## Crystals that contain aluminium and their linear thermal expansion coefficient at 300 K, volume per atom and entropy at 298 K

The table lists 6 crystals that contain aluminium. For each, it gives the linear thermal expansion coefficient at 300 K, volume per atom and entropy at 298 K. All values were calculated with PBEsol in VASP 6.6.1.

```
crystal	linear thermal expansion at 300 K (×10⁻⁶/K)	volume per atom (Å³)	entropy at 298 K (J/(K·mol of atoms))
AlIn2As3 (P3m1)	4.40	26.366	35.5
AlGaCu2Se4 (I-4)	7.18	21.431	34.9
AlGa2AsP2 (I-4m2)	4.64	21.057	26.9
Ba3Al3SiGe2H3 (R3)	12.20	20.530	26.1
Al4SbP3 (P-43m)	3.37	22.448	24.4
Al2S3 (R-3c)	8.30	17.077	21.4
```

The top value of the volume per atom belongs to AlIn2As3: 26.366 Å³. The bottom value belongs to Al2S3: 17.077 Å³. The volume per atom and the linear thermal expansion coefficient at 300 K tend to move in opposite directions. A larger volume per atom usually comes with a smaller linear thermal expansion coefficient at 300 K. AlIn2As3 and Al4SbP3 break this trend. AlIn2As3 has the larger volume per atom of the two, 26.366 Å³ against 22.448 Å³. Yet its linear thermal expansion coefficient at 300 K is larger: 4.40 ×10⁻⁶/K against 3.37 ×10⁻⁶/K.